# Summary of surface energy and mean nearest-neighbour distance in films that contain chlorine

Using UPET with PET-OMAD-S, we computed surface energy and mean nearest-neighbour distance for 9 films that contain chlorine. The values follow.

```json
[
  {"crystal": "Rb2PdCl6(111)", "crystal structure": "Fm-3m", "film": "22.8 Å", "surface energy (J/m²)": 0.07, "mean nearest-neighbour distance (Å)": 2.57},
  {"crystal": "RbCl(001)", "crystal structure": "rock salt", "film": "6.5 Å", "surface energy (J/m²)": 0.11, "mean nearest-neighbour distance (Å)": 3.21},
  {"crystal": "KTlCl2(10-10)", "crystal structure": "P-3m1", "film": "3.7 Å", "surface energy (J/m²)": 0.17, "mean nearest-neighbour distance (Å)": 2.98},
  {"crystal": "CaCl2(111)", "crystal structure": "fluorite", "film": "11.5 Å", "surface energy (J/m²)": 0.18, "mean nearest-neighbour distance (Å)": 2.86},
  {"crystal": "Ga2AsCl(100)", "crystal structure": "Pmn2_1", "film": "4.0 Å", "surface energy (J/m²)": 0.23, "mean nearest-neighbour distance (Å)": 2.40},
  {"crystal": "SrCl2(010)", "crystal structure": "Pnnm", "film": "16.6 Å", "surface energy (J/m²)": 0.25, "mean nearest-neighbour distance (Å)": 2.84},
  {"crystal": "GeSnPCl(11-20)", "crystal structure": "R3m", "film": "3.9 Å", "surface energy (J/m²)": 0.33, "mean nearest-neighbour distance (Å)": 2.50},
  {"crystal": "Hg2P3Cl(001)", "crystal structure": "C2/c", "film": "11.2 Å", "surface energy (J/m²)": 0.60, "mean nearest-neighbour distance (Å)": 2.40},
  {"crystal": "Ti2NCl(11-20)", "crystal structure": "P-6m2", "film": "7.5 Å", "surface energy (J/m²)": 1.15, "mean nearest-neighbour distance (Å)": 2.14}
]
```

The mean nearest-neighbour distance spans from 2.14 Å for Ti2NCl(11-20) to 3.21 Å for RbCl(001). Broadly, a crystal with a higher surface energy has a smaller mean nearest-neighbour distance. An exception: KTlCl2(10-10) has the higher surface energy (0.17 J/m² against 0.07 J/m² for Rb2PdCl6(111)) but a larger mean nearest-neighbour distance (2.98 Å against 2.57 Å).